### Crystals that contain scandium, calculated band gap and formation energy

Values of band gap and formation energy for 10 crystals that contain scandium are given below. They were calculated with SIESTA 5.4.2 at the PBEsol level. The atomic mass column is taken from the formula. It was not calculated.

| crystal | band gap (eV) | mean atomic mass (u) | formation energy (eV/atom) |
|---|---|---|---|
| ScNi2Si2 (I4/mmm) | 0.000 | 44 | -0.8630 |
| YSc2N3 (P4/mmm) | 0.000 | 37 | -2.2256 |
| ScVHg (I4mm) | 0.000 | 99 | -0.1868 |
| ScVH2 (Pmmm) | 0.000 | 24 | -0.3360 |
| Sc3Al2N5 (I4/mmm) | 0.167 | 26 | -1.8929 |
| Li4ScNbN4 (P2/m) | 0.865 | 22 | -1.2742 |
| Sc3Si6N11 (P4bm) | 2.355 | 23 | -1.5396 |
| NaScHf2O6 (I-42m) | 3.150 | 52 | -3.2843 |
| YSc2AlO6 (P-6m2) | 3.381 | 30 | -3.4538 |
| Sc3AlGa4O12 (R3) | 4.107 | 32 | -2.7347 |

Splitting the table, the 3 crystals that contain oxygen average 3.546 eV in band gap. The others average 0.484 eV. Crystals with a larger band gap mostly have a lower formation energy. The tendency does not hold for Li4ScNbN4 and YSc2N3. Here Li4ScNbN4 has the larger band gap, 0.865 eV against 0.000 eV, but a higher formation energy, -1.2742 eV/atom against -2.2256 eV/atom.